### Crystals that contain magnesium: effective electron mass, band gap and formation energy

The table lists 9 crystals that contain magnesium with their effective electron mass, band gap and formation energy. We calculate all values with PBEsol in VASP 6.6.1.

```json
[
  {"crystal": "Mg2ZnBe2O5 (Imm2)", "electron mass (mₑ)": 0.392, "band gap (eV)": 3.00, "formation energy (eV/atom)": -2.4163},
  {"crystal": "Mg2Sc3GaO8 (R-3m)", "electron mass (mₑ)": 0.390, "band gap (eV)": 3.65, "formation energy (eV/atom)": -3.0723},
  {"crystal": "Sr2MgSn2O7 (P-42_1m)", "electron mass (mₑ)": 0.382, "band gap (eV)": 2.28, "formation energy (eV/atom)": -2.2268},
  {"crystal": "Mg4AsBr3Cl2 (P-62m)", "electron mass (mₑ)": 0.263, "band gap (eV)": 1.98, "formation energy (eV/atom)": -1.3457},
  {"crystal": "Mg3Te2S (I-4m2)", "electron mass (mₑ)": 0.214, "band gap (eV)": 2.02, "formation energy (eV/atom)": -0.9825},
  {"crystal": "CaMg2CdSe4 (Cm)", "electron mass (mₑ)": 0.185, "band gap (eV)": 1.89, "formation energy (eV/atom)": -1.1564},
  {"crystal": "Mg3TeSe2 (Cmc2_1)", "electron mass (mₑ)": 0.176, "band gap (eV)": 2.37, "formation energy (eV/atom)": -1.0823},
  {"crystal": "MgGa2SnN4 (Pm)", "electron mass (mₑ)": 0.127, "band gap (eV)": 0.88, "formation energy (eV/atom)": -0.4877},
  {"crystal": "Mg2BeCd2HgTe6 (Pm)", "electron mass (mₑ)": 0.109, "band gap (eV)": 1.08, "formation energy (eV/atom)": -0.4453}
]
```

Crystals with a larger effective electron mass mostly have a lower formation energy. An exception is Mg2ZnBe2O5 against Mg2Sc3GaO8. Its effective electron mass is larger (0.392 mₑ against 0.390 mₑ), yet its formation energy is higher (-2.4163 eV/atom against -3.0723 eV/atom). At the top of the formation energy scale stands Mg2BeCd2HgTe6, with -0.4453 eV/atom. At the bottom stands Mg2Sc3GaO8, with -3.0723 eV/atom. PBEsol tends to give band gaps that are smaller than measured ones. Calculations like these leave open whether each crystal can actually be made. A few may exist only on paper.